# Films with (11-20) faces and their ionisation energy, electron affinity and band gap

VASP was used with PBE for all entries. The table holds ionisation energy, electron affinity and band gap. It covers 8 films with (11-20) faces. Before these calculations, the structures were relaxed. The method for that step was PBEsol.

```
crystal	crystal structure	film	ionisation energy (eV)	electron affinity (eV)	band gap (eV)
LiTaO3(11-20)	R3c	10.3 Å	6.8	3.3	3.5
SnC(11-20)	wurtzite	8.9 Å, H-capped	4.6	2.4	2.2
GaAlN2(11-20)	–	8 Å, Ga at the surface	5.7	3.5	2.2
MgO2(11-20)	R-3m	4.8 Å	4.2	2.2	2.0
AgBr(11-20)	wurtzite	8.7 Å	6.0	4.3	1.7
AlInP2(11-20)	P3m1	6.0 Å	5.6	4.4	1.1
GePb4Te4Se(11-20)	R3m	8.8 Å	4.7	3.9	0.8
CdGeAsP(11-20)	R3m	8.1 Å	4.8	4.6	0.2
```

A larger band gap mostly goes with a smaller electron affinity. The link is not strict. LiTaO3(11-20) and MgO2(11-20) break this trend. LiTaO3(11-20) has the larger band gap of the two, 3.5 eV against 2.0 eV. Yet its electron affinity is larger: 3.3 eV against 2.2 eV. The top value of the band gap belongs to LiTaO3(11-20): 3.5 eV. The bottom value belongs to CdGeAsP(11-20): 0.2 eV.